The formation energies of crystals of space group P-6 from calculation

I ran PBE calculations in GPAW for 13 crystals of space group P-6, and the table gives their formation energies. The mean atomic mass in the table is not a result of the calculations. It follows from the formula of each crystal.

\begin{tabular}{lrr}
\hline
crystal & formation energy (eV/atom) & mean atomic mass (u) \\
\hline
ZrTaN2 & -1.3007 & 75.0 \\
CaHgSnSe3 & -0.5870 & 99.4 \\
Pd6Si2Ge & -0.6376 & 85.3 \\
ZrWO2 & -1.4228 & 76.8 \\
Ru4SiGe & -0.1228 & 84.2 \\
TiTaN2 & -1.2871 & 64.2 \\
ZrTiO2 & -2.5745 & 42.8 \\
Fe3Pt3Sb2As & 0.0998 & 119.0 \\
Ba2CuTe3 & -0.8264 & 120.2 \\
Ni3Pt3Si2Ge & -0.5373 & 98.9 \\
HfTaN2 & -1.2701 & 96.9 \\
TaNbCN & -0.7077 & 75.0 \\
Ba2ZnS3 & -1.3900 & 72.7 \\
\hline
\end{tabular}

Where the mean atomic mass is higher, the formation energy is mostly higher too. The tendency does not hold for Ba2CuTe3 and Ru4SiGe. With 120.2 u against 84.2 u, Ba2CuTe3 has the higher mean atomic mass, but its formation energy, -0.8264 eV/atom, is lower than that of Ru4SiGe, -0.1228 eV/atom. I split the table into the 3 crystals that contain zirconium and the others. The mean formation energy is -1.7660 eV/atom in the first group and -0.7266 eV/atom in the second. In this set, Fe3Pt3Sb2As has the highest formation energy and ZrTiO2 the lowest formation energy, with values of 0.0998 eV/atom and -2.5745 eV/atom. Along TiTaN2 -1.2871 eV/atom, ZrTaN2 -1.3007 eV/atom, HfTaN2 -1.2701 eV/atom, where one element moves down its group, the formation energy follows no steady trend.

Calculations of this kind do not show whether all of these crystals can be made, and some of them exist only on paper.